Data for crystals that contain aluminium: minimum direct gap and mean nearest-neighbour distance

Listed below are 10 crystals that contain aluminium with their minimum direct gap and mean nearest-neighbour distance. All values were computed with PBE using CP2K.

\begin{tabular}{lrr}
\hline
crystal & minimum direct gap (eV) & mean nearest-neighbour distance (Å) \\
\hline
Cs2AlCuCl6 (Fm-3m) & 0.4 & 2.659 \\
Al3InAs4 (Amm2) & 0.9 & 2.507 \\
Al5SbAs2P2 (I-4m2) & 1.1 & 2.463 \\
Al2GaP2N (I-4m2) & 0.4 & 2.182 \\
Al2GaN3 (Immm) & 2.6 & 2.043 \\
AlGa2InO6 (P-3m1) & 1.9 & 1.990 \\
ScAlN2 (P-4m2) & 2.9 & 1.978 \\
LuAlO3 (P6\_3/mmc) & 3.8 & 1.941 \\
ZrZnAl2N4 (Pm) & 2.4 & 1.937 \\
LuScAlGaO6 (Cm) & 3.2 & 1.936 \\
\hline
\end{tabular}

The table shows a broad inverse relation between minimum direct gap and mean nearest-neighbour distance: a larger minimum direct gap usually accompanies a smaller mean nearest-neighbour distance. The trend does not hold for ScAlN2 relative to ZrZnAl2N4: minimum direct gap 2.9 eV against 2.4 eV, mean nearest-neighbour distance 1.978 Å against 1.937 Å. The crystal with the larger minimum direct gap thus has the larger mean nearest-neighbour distance. No crystal in the table exceeds Cs2AlCuCl6 in mean nearest-neighbour distance (2.659 Å), and none falls below LuScAlGaO6 (1.936 Å).